Computed maximum zone-centre phonon frequency without LO shift and minimum direct gap for a set of crystals that contain silicon

Each of the 10 crystals that contain silicon in the table has its maximum zone-centre phonon frequency without LO shift and minimum direct gap from a calculation with r2SCAN, run in the unnamed code.

```
crystal       structure  max. phonon at Γ, no LO shift (cm⁻¹)  minimum direct gap (eV)
Si4Ge5Pb          I-4m2                                 398.2                     0.20
CdAg2SiSe4        I-42m                                 406.9                     0.86
SiGe             P6_3mc                                 416.4                     1.04
SiPN3              Amm2                                1150.1                     2.11
SiPb2O4          I4/mmm                                 690.9                     2.54
Li2ZnSiSe2S2         C2                                 511.8                     2.85
Ca2SiGeO6         Fm-3m                                 918.6                     3.00
HfSi2SnO8          Cmmm                                 872.4                     3.63
ScGaSiGeO7           P1                                1075.4                     4.66
SiBPN4               R3                                1391.5                     5.22
```

SiBPN4 has the largest minimum direct gap in the table, 5.22 eV, and Si4Ge5Pb has the smallest, at 0.20 eV. As a rule, though not without exceptions, a larger minimum direct gap goes with a higher maximum zone-centre phonon frequency without LO shift in this table. HfSi2SnO8 and SiPN3 go against the tendency. With 3.63 eV against 2.11 eV, the minimum direct gap of HfSi2SnO8 is larger, while its maximum zone-centre phonon frequency without LO shift, 872.4 cm⁻¹, is lower than that of SiPN3, 1150.1 cm⁻¹.